Calculated values of the densities of states near the Fermi level for 8 crystals of space group P6_3/mmc are collected in the table. The calculations used PW91 in VASP 6.6.1. The crystal structures were relaxed beforehand with PBEsol, a different method from the one used for these values. The mean atomic mass follows from the chemical formula alone and did not need any calculation.

| crystal | mean atomic mass (u) | DOS within 0.2 eV of the Fermi level (states/eV per atom) |
|---|---|---|
| Cr2GaC | 46.43 | 0.820 |
| Ti3Sn | 65.58 | 1.034 |
| V3Sn | 67.88 | 1.318 |
| KCuI3 | 96.67 | 0.654 |
| Nb3Sn | 99.36 | 1.204 |
| CsCuI3 | 115.43 | 0.742 |
| TlCuI3 | 129.73 | 0.618 |
| Ta3Sn | 165.39 | 1.093 |

V3Sn has the highest density of states near the Fermi level in the table, 1.318 states/eV per atom, and TlCuI3 the lowest, 0.618 states/eV per atom. Sorting by mean atomic mass does not bring the density of states near the Fermi level into any recognisable order for this set. A mean density of states near the Fermi level of 1.162 states/eV per atom is found for the 4 crystals that contain tin, and one of 0.709 states/eV per atom for the others.